The table below gives the change in volume per atom, density of states near the Fermi level and distance to the site's neighbours of 9 chromium-doped crystals. I calculated all values with PBEsol in the unnamed plane-wave code.

| crystal | crystal structure | defect | change in volume (%) | DOS within 0.4 eV of the Fermi level (states/eV per atom) | mean distance to neighbours (Å) |
|---|---|---|---|---|---|
| FeCo2Si | Heusler | Cr-doped, cell of 32 atoms | 0.37 | 1.0 | 2.4395 |
| Fe2CoNi5 | Pmmm | Cr-doped, cell of 32 atoms | 0.03 | 0.9 | 2.4660 |
| V15Ru | Pm-3m | Cr-doped, cell of 32 atoms | -0.48 | 1.4 | 2.5246 |
| AlRu | CsCl type | Cr-doped, cell of 32 atoms | -0.38 | 0.8 | 2.5344 |
| NiSbSe | P2_13 | Cr-doped, cell of 24 atoms | 1.24 | 0.5 | 2.5531 |
| MoSi2 | I4/mmm | Cr-doped, cell of 27 atoms | -1.20 | 0.1 | 2.5606 |
| Ir | fcc | Cr-doped, cell of 27 atoms | -0.71 | 0.8 | 2.6604 |
| Pt2WMo | Pmm2 | Cr-doped, cell of 32 atoms | -0.68 | 0.7 | 2.7378 |
| Ta | bcc | Cr-doped, cell of 32 atoms | -1.09 | 1.3 | 2.7476 |

A larger distance to the site's neighbours usually goes with a smaller change in volume per atom in this table. Cr-doped NiSbSe does not fit this tendency: its distance to the site's neighbours is larger than that of Cr-doped Fe2CoNi5 (2.5531 Å against 2.4660 Å), yet its change in volume per atom is larger (1.24 % against 0.03 %). Cr-doped Pt2WMo and Cr-doped MoSi2 form another exception. In my results the distance to the site's neighbours of Cr-doped Pt2WMo is 2.7378 Å and that of Cr-doped MoSi2 is 2.5606 Å, making it the larger distance to the site's neighbours of the two. The change in volume per atom of Cr-doped Pt2WMo, however, is -0.68 %, which is larger than the -1.20 % found for Cr-doped MoSi2. Cr-doped NiSbSe and Cr-doped MoSi2 are almost alike in distance to the site's neighbours, at 2.5531 Å and 2.5606 Å, while their change in volume per atom differs clearly, being 1.24 % for Cr-doped NiSbSe and -1.20 % for Cr-doped MoSi2.